The electron affinity and minimum direct gap of 9 films that contain potassium were calculated with LDA, using VASP, and are collected in the table. The crystal structures had been relaxed beforehand with PBE.

```
crystal          crystal structure                     film  electron affinity (eV)  minimum direct gap (eV)
K2SiF6(110)                      –   12 Å, F at the surface                    1.98                      6.6
KCaCO3F(11-20)               P-6m2                   12.9 Å                    2.19                      3.9
Cs2RbKI4(11-20)                  –   11 Å, K at the surface                    2.26                      3.2
K2SiBrF5(110)                    –  12 Å, Br at the surface                    2.89                      1.4
KYC4(010)                     C2/m                    7.7 Å                    3.42                      2.5
KInTe2(101)                 I4/mcm                   11.3 Å                    3.82                      1.3
CsKSnCl6(110)                F-43m                   14.9 Å                    4.93                      2.5
K2PdCl6(111)                 Fm-3m                   23.0 Å                    5.93                      1.1
KAlMo2O8(10-10)              P-3m1                    9.7 Å                    6.08                      0.7
```

Crystals with a larger electron affinity tend to have a smaller minimum direct gap. CsKSnCl6(110) and K2SiBrF5(110) run counter to this trend. The electron affinity is 4.93 eV for CsKSnCl6(110) and 2.89 eV for K2SiBrF5(110), whereas the minimum direct gap is 2.5 eV and 1.4 eV, so that the minimum direct gap of CsKSnCl6(110) is larger despite its larger electron affinity. The minimum direct gap ranges from 0.7 eV for KAlMo2O8(10-10) to 6.6 eV for K2SiF6(110).